Density of states near the Fermi level and defect formation energy of point defects in crystals that contain tungsten

We calculated density of states near the Fermi level and defect formation energy for 12 point defects in crystals that contain tungsten with PBEsol, using VASP 6.6.1, and put the results in the table below.

```json
[
  {"crystal": "CoWSi4", "crystal structure": "P4/mmm", "defect": "Co interstitial, cell of 25 atoms", "DOS within 0.4 eV of the Fermi level (states/eV per atom)": 0.36, "defect formation energy (eV)": -0.651},
  {"crystal": "WMo7N8", "crystal structure": "Cm", "defect": "Mo vacancy (site 5 of 5), cell of 31 atoms", "DOS within 0.4 eV of the Fermi level (states/eV per atom)": 0.42, "defect formation energy (eV)": 1.190},
  {"crystal": "W2Si3Ge", "crystal structure": "Cmmm", "defect": "H interstitial, cell of 25 atoms", "DOS within 0.4 eV of the Fermi level (states/eV per atom)": 0.17, "defect formation energy (eV)": 1.240},
  {"crystal": "AlW2N", "crystal structure": "P6_3/mmc", "defect": "W-on-Al antisite, cell of 32 atoms", "DOS within 0.4 eV of the Fermi level (states/eV per atom)": 0.61, "defect formation energy (eV)": 1.252},
  {"crystal": "WB2", "crystal structure": "P6_3/mmc", "defect": "W vacancy, cell of 47 atoms", "DOS within 0.4 eV of the Fermi level (states/eV per atom)": 0.26, "defect formation energy (eV)": 1.303},
  {"crystal": "TiWN2", "crystal structure": "P-3m1", "defect": "W vacancy, cell of 35 atoms", "DOS within 0.4 eV of the Fermi level (states/eV per atom)": 0.37, "defect formation energy (eV)": 1.950},
  {"crystal": "Ti2Al12WMo", "crystal structure": "I4/mmm", "defect": "Al vacancy (next to 8 Al and 4 Ti), cell of 31 atoms", "DOS within 0.4 eV of the Fermi level (states/eV per atom)": 0.40, "defect formation energy (eV)": 1.979},
  {"crystal": "Ir3W", "crystal structure": "P6_3/mmc", "defect": "Ir vacancy, cell of 23 atoms", "DOS within 0.4 eV of the Fermi level (states/eV per atom)": 0.56, "defect formation energy (eV)": 2.753},
  {"crystal": "WSi2", "crystal structure": "I4/mmm", "defect": "Si-on-W antisite, cell of 27 atoms", "DOS within 0.4 eV of the Fermi level (states/eV per atom)": 0.23, "defect formation energy (eV)": 3.191},
  {"crystal": "WGe2", "crystal structure": "I4/mmm", "defect": "B interstitial, cell of 28 atoms", "DOS within 0.4 eV of the Fermi level (states/eV per atom)": 0.28, "defect formation energy (eV)": 3.424},
  {"crystal": "W2MoSi6", "crystal structure": "Fmmm", "defect": "Mo-on-Si antisite (next to 1 Mo, 5 Si and 4 W), cell of 27 atoms", "DOS within 0.4 eV of the Fermi level (states/eV per atom)": 0.30, "defect formation energy (eV)": 3.739},
  {"crystal": "W2MoSi4Ge2", "crystal structure": "Cm", "defect": "Si-on-W antisite (next to 10 Si), cell of 27 atoms", "DOS within 0.4 eV of the Fermi level (states/eV per atom)": 0.31, "defect formation energy (eV)": 4.653}
]
```

Sorting by defect formation energy doesn't put density of states near the Fermi level in any recognisable order here. Of the crystals listed, 3 contain germanium. Their defect formation energy averages 3.106 eV, against 1.856 eV for the remaining ones.

The defects here are neutral, and their energies are for atoms exchanged with the pure elements.